## Calculated minimum direct gaps of crystals that contain gallium

For this exercise I calculated the minimum direct gaps of 13 crystals that contain gallium with HSE06, running the unnamed code, and collected the results in the table below. For the structures themselves I relied on a prior relaxation with PBEsol. Unlike the other columns, the mean atomic mass needs no calculation beyond the formula.

| crystal | minimum direct gap (eV) | mean atomic mass (u) |
|---|---|---|
| GaIn4As5 (R3m) | 0.4 | 90 |
| AlGa2SbAs2 (P3m1) | 0.7 | 73 |
| GaAlSb2 (P3m1) | 0.9 | 85 |
| Al2Ga3Sb5 (R3m) | 1.1 | 87 |
| Al2GaSb3 (P3m1) | 1.3 | 81 |
| GaCuTe2 (I-42d) | 1.4 | 97 |
| La3Lu3Ga2O10 (Fmm2) | 1.6 | 69 |
| Al2GaInP4 (R3m) | 2.2 | 45 |
| InGaZnO4 (R3m) | 3.0 | 45 |
| ZnAlGaO4 (R3m) | 3.8 | 32 |
| LuGaO3 (C2/m) | 4.7 | 59 |
| Ga3PO7 (R3m) | 5.4 | 32 |
| LuAl2GaO6 (R3) | 6.2 | 39 |

Crystals with a higher mean atomic mass mostly have a smaller minimum direct gap. Compare GaCuTe2 with AlGa2SbAs2: with mean atomic mass values of 97 u and 73 u, the mean atomic mass of GaCuTe2 is higher. Its minimum direct gap, however, is larger, at 1.4 eV against 0.7 eV. I split the table into the 6 crystals that contain oxygen and the remaining ones. Their mean minimum direct gaps are 4.1 eV and 1.1 eV. Of all entries, LuAl2GaO6 has the largest minimum direct gap, at 6.2 eV, and GaIn4As5 the smallest, at 0.4 eV.